Minimum direct gaps in a set of crystals of four elements

The table below gives the minimum direct gaps of 13 crystals of four elements, calculated with vdW-DF-cx in Quantum ESPRESSO. The crystal structures were relaxed beforehand with r2SCAN, a different method from the one used for the values here. The mean atomic mass listed here requires no calculation beyond averaging the atomic masses in the formula.

<table>
<tr><th>crystal</th><th>minimum direct gap (eV)</th><th>mean atomic mass (u)</th></tr>
<tr><td>Al8Sb4As3P (C2)</td><td>1.218</td><td>59.91</td></tr>
<tr><td>LaScB2S6 (R-3)</td><td>2.036</td><td>39.78</td></tr>
<tr><td>AlIn2As2P (Cm)</td><td>0.538</td><td>72.91</td></tr>
<tr><td>Y2GaIn3N6 (Cm)</td><td>1.010</td><td>56.34</td></tr>
<tr><td>Y2AlIn3N6 (Cm)</td><td>0.541</td><td>52.77</td></tr>
<tr><td>LiGaSnS4 (I-4)</td><td>2.241</td><td>46.23</td></tr>
<tr><td>NaGaSnS4 (I-4)</td><td>2.373</td><td>48.52</td></tr>
<tr><td>GaAuSnS4 (I-4)</td><td>0.869</td><td>73.38</td></tr>
<tr><td>GaAgSnS4 (I-4)</td><td>1.470</td><td>60.65</td></tr>
<tr><td>NaLiSn4Cl10 (I422)</td><td>2.834</td><td>53.70</td></tr>
<tr><td>LaScAl2O6 (Imm2)</td><td>3.694</td><td>33.38</td></tr>
<tr><td>LaScB2Te6 (R-3)</td><td>1.136</td><td>97.11</td></tr>
<tr><td>Cd4TeSeS2 (Cm)</td><td>0.332</td><td>90.04</td></tr>
</table>

The minimum direct gap and the mean atomic mass broadly move in opposite directions: entries whose minimum direct gap is larger mostly have a mean atomic mass that is lower. One departure from the trend involves GaAgSnS4 and Y2AlIn3N6. The minimum direct gap is 1.470 eV for GaAgSnS4 and 0.541 eV for Y2AlIn3N6, whereas the mean atomic mass is 60.65 u and 52.77 u respectively, so the mean atomic mass of GaAgSnS4 is higher despite its larger minimum direct gap.